## Crystals that contain nitrogen, calculated minimum direct gaps

For 9 crystals that contain nitrogen, the minimum direct gaps were calculated with PBE0 in the unnamed plane-wave code. The values are given below. Prior to these calculations, all structures had been relaxed with PBEsol. The mean atomic mass is not a calculated result. It follows from the formula.

\begin{tabular}{lrrr}
\hline
crystal & structure & minimum direct gap (eV) & mean atomic mass (u) \\
\hline
Si2N2O & Cmc2\_1 & 7.3 & 20.04 \\
Sc2Al3GaN6 & Cm & 5.1 & 27.05 \\
Sc2AlInN4 & R-3m & 4.1 & 35.97 \\
AlIn2B3N6 & P31m & 3.9 & 31.09 \\
Al2GaInN4 & P-42m & 3.8 & 36.82 \\
Li2Cu2NCl & Immm & 3.4 & 31.74 \\
Sc3AlN4 & R-3m & 3.4 & 27.23 \\
ScInN2 & R-3m & 3.3 & 46.95 \\
Sn3N4 & P31c & 2.3 & 58.88 \\
\hline
\end{tabular}

The largest minimum direct gap in the table is found for Si2N2O (7.3 eV), the smallest for Sn3N4 (2.3 eV). The mean atomic mass and the minimum direct gap tend to move in opposite directions. An exception is Sc2AlInN4: its mean atomic mass is higher than that of Sc3AlN4 (35.97 u against 27.23 u), yet its minimum direct gap is larger (4.1 eV against 3.4 eV).